### Calculated lattice parameter a, band gap, density and lattice parameter b of crystals of space group P2_1 that contain bismuth

For 7 crystals of space group P2_1 that contain bismuth, I calculated the lattice parameter a, band gap, density and lattice parameter b with PBE, using VASP 6.6.1. The values are collected below.

| crystal | a (Å) | band gap (eV) | density (g/cm³) | b (Å) |
|---|---|---|---|---|
| CsBiP2Se6 | 7.23 | 1.919 | 4.53 | 7.860 |
| RbBiP2Se6 | 7.14 | 1.899 | 4.50 | 7.840 |
| KBiP2Se6 | 7.07 | 1.801 | 4.44 | 7.838 |
| NaBiP2Se6 | 7.05 | 1.695 | 4.75 | 7.603 |
| Pd2BiAsBr2 | 6.21 | 0.000 | 7.04 | 6.930 |
| InBiF4 | 5.64 | 3.102 | 4.98 | 5.641 |
| AlCo2Bi | 4.90 | 0.000 | 9.68 | 4.964 |

AlCo2Bi shows the smallest lattice parameter a (4.90 Å), and CsBiP2Se6 the largest (7.23 Å). The lattice parameter b and the lattice parameter a rank the crystals identically. Going down the group in the series NaBiP2Se6 7.05 Å, KBiP2Se6 7.07 Å, RbBiP2Se6 7.14 Å, CsBiP2Se6 7.23 Å, the lattice parameter a increases at every step. With PBE, calculated band gaps tend to be smaller than the measured values.